## Distance to the site's neighbours and change in volume per atom of point defects in crystals that contain zinc

10 point defects in crystals that contain zinc listed. Their distance to the site's neighbours and change in volume per atom were calculated with PBE, run in VASP.

| crystal | crystal structure | defect | mean distance to neighbours (Å) | change in volume (%) |
|---|---|---|---|---|
| Mg2ZnCdO4 | R3m | Ga-doped, cell of 32 atoms | 2.079 | 0.8 |
| Zn8SeS7 | P3m1 | 12.5% Li | 2.461 | 0.6 |
| MgZnO2 | Cm | 12.5% Fe | 2.002 | 0.2 |
| ZnFe2O4 | I4_1/amd | Co-doped, cell of 28 atoms | 1.949 | -1.6 |
| Li6ZnO4 | P4_2/nmc | Ga-doped, cell of 44 atoms | 1.958 | 1.6 |
| Cu2ZnSnSe4 | I-4 | Ag-doped, cell of 32 atoms | 2.619 | 1.5 |
| ZnTe | zinc blende | Li-doped, cell of 32 atoms | 2.696 | -0.2 |
| ZnWO4 | P2/c | Ta-doped, cell of 24 atoms | 2.023 | 0.5 |
| ZnS | R3m | 8.33% Ga | 2.458 | 1.9 |
| Mg2Zn3O5 | R3m | N-doped, cell of 30 atoms | 1.984 | 0.1 |

Li-doped ZnTe has the largest distance to the site's neighbours in the table, 2.696 Å. Co-doped ZnFe2O4 has the smallest, 1.949 Å. Sorting by distance to the site's neighbours says little about change in volume per atom here. Mean distance to the site's neighbours for the 6 crystals that contain oxygen: 1.999 Å. For the rest: 2.558 Å.